The table lists change in volume per atom, distance to the site's neighbours and maximum gap near the Fermi level for 13 point defects in crystals that contain arsenic. All values are calculated with PBEsol in the unnamed plane-wave code.

| crystal | crystal structure | defect | change in volume (%) | mean distance to neighbours (Å) | max. gap near the Fermi level (eV) |
|---|---|---|---|---|---|
| Li3AsO4 | Pmn2_1 | Cl-doped, cell of 32 atoms | 5.5 | 2.3198 | 2.53 |
| Al3InAs3P | Pm | Ga-doped, cell of 32 atoms | 0.0 | 2.4398 | 1.23 |
| Mg2Si2AsP3 | C2 | Sb-doped, cell of 64 atoms | 0.7 | 2.6396 | 1.05 |
| Al4Ga4As3P5 | Cm | C-doped, cell of 32 atoms | −3.2 | 2.0261 | 1.02 |
| Zn2CuAs2O8 | P-1 | P-doped, cell of 26 atoms | −2.0 | 1.5570 | 0.96 |
| Cd2Si2As3P | C2 | Ag-doped, cell of 32 atoms | −0.7 | 2.5286 | 0.86 |
| Ga2AsP | P-4m2 | 5% Hg | 0.8 | 2.5274 | 0.86 |
| Zn2Si2As3P | C2 | Ge-doped, cell of 32 atoms | 1.0 | 2.3922 | 0.80 |
| Ba3AlAs3 | Cmce | K-doped, cell of 28 atoms | −0.2 | 3.4446 | 0.74 |
| Ga3In4AsP6 | Cm | Si-doped, cell of 28 atoms | 0.5 | 2.4783 | 0.73 |
| Al8SbAs7 | C2 | 14.3% Sn | 3.3 | 2.6381 | 0.65 |
| MgGeAs2 | I-42d | P-doped, cell of 32 atoms | −0.1 | 2.3929 | 0.55 |
| CdSiAs2 | I-42d | Se-doped, cell of 32 atoms | 0.8 | 2.5966 | 0.44 |

Here, knowing distance to the site's neighbours says little about change in volume per atom. Change in volume per atom ranges from −3.2 % for C-doped Al4Ga4As3P5 to 5.5 % for Cl-doped Li3AsO4.